**Bulk modulus and density for a set of crystals that contain gold**

For this exercise I calculated the bulk modulus and density of 9 crystals that contain gold with vdW-DF-cx, running SIESTA, and collected the results in the table below.

| crystal | bulk modulus (GPa) | density (g/cm³) |
|---|---|---|
| AgAuPd2 (C2/m) | 163.8 | 13.598 |
| LaAuO3 (cubic perovskite) | 163.7 | 9.011 |
| Zn2AgAu (Heusler) | 149.8 | 11.783 |
| LuAu (CsCl type) | 122.8 | 14.671 |
| Cd2AgAu (Heusler) | 111.5 | 11.979 |
| MgAu (CsCl type) | 94.5 | 10.425 |
| Mg2AgAu (P4/mmm) | 83.6 | 8.272 |
| LiMgAuSn (F-43m) | 66.5 | 7.740 |
| Li2AgAu (Heusler) | 57.6 | 8.801 |

The highest density in the table belongs to LuAu (14.671 g/cm³), the lowest to LiMgAuSn (7.740 g/cm³). I see a tendency for bulk modulus and density to go up together, with some exceptions. Among the exceptions I count LaAuO3 and Cd2AgAu. Here the crystal with the higher bulk modulus, LaAuO3 (163.7 GPa against 111.5 GPa), has the lower density (9.011 g/cm³ against 11.979 g/cm³). The 3 crystals that contain magnesium have a mean density of 8.812 g/cm³. For the others the mean is 11.640 g/cm³.